### A table of maximum atomic spin moment and change in volume per atom for point defects in crystals that contain platinum

The maximum atomic spin moment and change in volume per atom of 15 point defects in crystals that contain platinum fill the table below. None of these numbers is measured. The unnamed code computes them all with PBEsol.

| crystal | crystal structure | defect | max. spin moment of an atom (μB) | change in volume (%) |
|---|---|---|---|---|
| Cs2PtIBr3 | Amm2 | S-doped, cell of 28 atoms | 0.31 | -0.846 |
| CdPtF6 | R-3 | Au-doped, cell of 32 atoms | 0.44 | 0.043 |
| Ni3Pt | Cu3Au type | Ir-doped, cell of 32 atoms | 0.67 | -0.272 |
| Ni7Pt | C2/m | 14.3% Pd | 0.78 | 4.874 |
| CoPtO2 | R-3m | 14.3% Ni | 0.86 | 0.516 |
| TiPt3 | Cu3Au type | Mo-doped, cell of 32 atoms | 0.90 | 0.256 |
| PtMo3 | Pm-3n | Co-doped, cell of 32 atoms | 0.90 | -0.868 |
| CoNiPtRu | P4mm | 12.5% Cu | 1.05 | 0.274 |
| Cu3Pt | Cu3Au type | Fe-doped, cell of 32 atoms | 2.92 | -0.721 |
| FeNi2Pt | Cmmm | 25% Pd | 2.98 | 4.873 |
| Fe3Ni5PdPt3 | Pmmm | 20% Cu | 3.06 | 0.681 |
| FeNiPt2 | P4/mmm | Cu-doped, cell of 32 atoms | 3.17 | -0.208 |
| AgPt3 | Cu3Au type | Fe-doped, cell of 32 atoms | 3.27 | -0.782 |
| MnFe2Ni6Pt3 | Pmm2 | 8.33% Li | 3.35 | 0.189 |
| MnPtSn | half-Heusler | Zn-doped, cell of 24 atoms | 3.65 | 0.402 |

Ni7Pt with 14.3% Pd has the largest change in volume per atom in the table, 4.874 %, while Co-doped PtMo3 has the smallest, -0.868 %. The maximum atomic spin moments scatter without a clear trend when we order the crystals by change in volume per atom. With a change in volume per atom of 4.874 % against 4.873 %, Ni7Pt with 14.3% Pd and FeNi2Pt with 25% Pd look alike, yet their maximum atomic spin moments differ clearly: 0.78 μB for Ni7Pt with 14.3% Pd, 2.98 μB for FeNi2Pt with 25% Pd. Among the crystals, 7 contain nickel. Their mean change in volume per atom is 1.487 %, against -0.250 % for all the others.